For 8 films that contain tellurium, the electron affinity and band gap given below were obtained from PBE calculations performed with SIESTA 5.4.2. All structures used here were relaxed beforehand with PBEsol.

```
crystal             crystal structure    film  electron affinity (eV)  band gap (eV)
BaTe(110)                   rock salt   9.8 Å                   1.575           2.06
Zn5TeSe3S(010)                   Imm2   8.0 Å                   3.294           1.87
HgTe(10-10)                  wurtzite  15.9 Å                   4.374           0.49
SrTe(110)                   rock salt  11.7 Å                   2.077           1.57
MgTe(10-10)                  wurtzite   4.0 Å                   2.603           3.13
MgCd3Te2S2(11-20)                 R3m  10.8 Å                   3.876           1.51
NbBiTe4(100)                   Pmn2_1   3.8 Å                   3.829           1.45
Cd2Pb3Te4Se(11-20)               R-3m   4.4 Å                   3.629           1.19
```

The band gap ranges from 0.49 eV for HgTe(10-10) to 3.13 eV for MgTe(10-10). Crystals with a larger electron affinity tend to have a smaller band gap. One departure from the trend involves MgCd3Te2S2(11-20) and Cd2Pb3Te4Se(11-20): MgCd3Te2S2(11-20) has the larger electron affinity of the two (3.876 eV versus 3.629 eV) but the larger band gap (1.51 eV versus 1.19 eV).